# Computed surface energy and mean nearest-neighbour distance for films with (001) faces

Calculated values of surface energy and mean nearest-neighbour distance for 7 films with (001) faces are collected in the table. All calculations used MACE-MPA-0 and were run in MACE.

| crystal | crystal structure | film | surface energy (J/m²) | mean nearest-neighbour distance (Å) |
|---|---|---|---|---|
| W(001) | bcc | 4.7 Å | 4.15 | 2.667 |
| MoB(001) | Cmcm | 9.2 Å | 3.36 | 2.043 |
| Ir(001) | fcc | 5.8 Å | 2.89 | 2.674 |
| SnO2(001) | rutile | 8.0 Å | 1.91 | 2.029 |
| ZrN(001) | rock salt | 11.5 Å | 1.40 | 2.241 |
| Ni3Sn4(001) | C2/m | 15.3 Å | 0.84 | 2.590 |
| Ba2PbO4(001) | I4/mmm | 13.4 Å | 0.57 | 2.338 |

No consistent trend links the mean nearest-neighbour distance to the surface energy here. W(001) has the highest surface energy in the table, at 4.15 J/m², and Ba2PbO4(001) the lowest, at 0.57 J/m².